Computed elastic constant C12, elastic constant C44, Young's modulus and elastic constant C33, crystals of space group P3m1

Calculated elastic constant C12, elastic constant C44, Young's modulus and elastic constant C33 for 13 crystals of space group P3m1 are tabulated here. Method: PBE, program: VASP 6.6.1.

| crystal | C12 (GPa) | C44 (GPa) | Young's modulus (GPa) | C33 (GPa) |
|---|---|---|---|---|
| CaZnCdS3 | 39 | 0.59 | 18.1 | 91.7 |
| CsAu3PCl | 12 | 4.00 | 11.8 | 8.7 |
| Hg4Te2SeS | 33 | 10.91 | 33.1 | 67.2 |
| ZnCd3SeS3 | 43 | 16.05 | 50.5 | 95.0 |
| MgZnSeS | 41 | 18.12 | 57.2 | 101.9 |
| Zn5CdSeS5 | 47 | 23.55 | 73.1 | 122.2 |
| Mg3Zn2CdO6 | 89 | 32.67 | 100.1 | 167.5 |
| LaYS3 | 65 | 35.81 | 36.8 | 64.0 |
| Ga5InAs3P3 | 38 | 36.67 | 102.7 | 138.9 |
| Al2GaP3 | 49 | 42.74 | 121.0 | 163.2 |
| AlIn3N4 | 96 | 51.91 | 157.0 | 255.9 |
| GaBP2 | 47 | 65.51 | 188.3 | 291.5 |
| Si3SnC4 | 92 | 119.25 | 341.9 | 457.7 |

In most cases a higher Young's modulus comes with a higher elastic constant C33. LaYS3 and CaZnCdS3 run against this: LaYS3 has the higher Young's modulus (36.8 GPa against 18.1 GPa), yet its elastic constant C33 is lower, 64.0 GPa against 91.7 GPa.